## Crystals that contain scandium, with computed volume per atom, formation energy and minimum direct gap

Calculations with LDA in VASP were carried out for 13 crystals that contain scandium, and the resulting volume per atom, formation energy and minimum direct gap are tabulated below. With LDA, volumes are usually slightly underestimated, and the densities slightly overestimated.

| crystal | structure | volume per atom (Å³) | formation energy (eV/atom) | minimum direct gap (eV) |
|---|---|---|---|---|
| Sc2GeTe2Se2 | Imm2 | 24.774 | -0.99 | 0.2 |
| YSc2In2N5 | I4mm | 12.157 | -1.29 | 0.5 |
| Sc3In2N5 | I4/mmm | 11.496 | -1.35 | 0.4 |
| Sc2CdS4 | spinel | 21.153 | -1.69 | 0.7 |
| YSc2Al2N5 | I4mm | 10.801 | -1.75 | 0.3 |
| ScAlBi2O6 | P-6m2 | 13.380 | -2.47 | 1.5 |
| ScVPb2O6 | Amm2 | 12.930 | -2.51 | 2.0 |
| ScAuO2 | P6_3/mmc | 13.198 | -2.52 | 1.8 |
| ScHF2 | P4/mmm | 15.171 | -2.87 | 2.7 |
| Ba2ScNbO6 | P4/mmm | 13.597 | -3.46 | 0.5 |
| Sr2ScNbO6 | Amm2 | 12.886 | -3.49 | 1.4 |
| Ba2ScNbO6 | Fm-3m | 13.514 | -3.54 | 2.7 |
| YSc2AlO6 | R3 | 10.828 | -3.79 | 4.5 |

If the crystals are compared pairwise, the one with the larger minimum direct gap mostly has the lower formation energy. An exception to this is found in ScAlBi2O6 and Ba2ScNbO6 (P4/mmm). The minimum direct gap of ScAlBi2O6 is larger (1.5 eV against 0.5 eV), yet its formation energy is higher, at -2.47 eV/atom compared with -3.46 eV/atom. Of the crystals listed, YSc2AlO6 has the largest minimum direct gap (4.5 eV), while Sc2GeTe2Se2 has the smallest minimum direct gap (0.2 eV).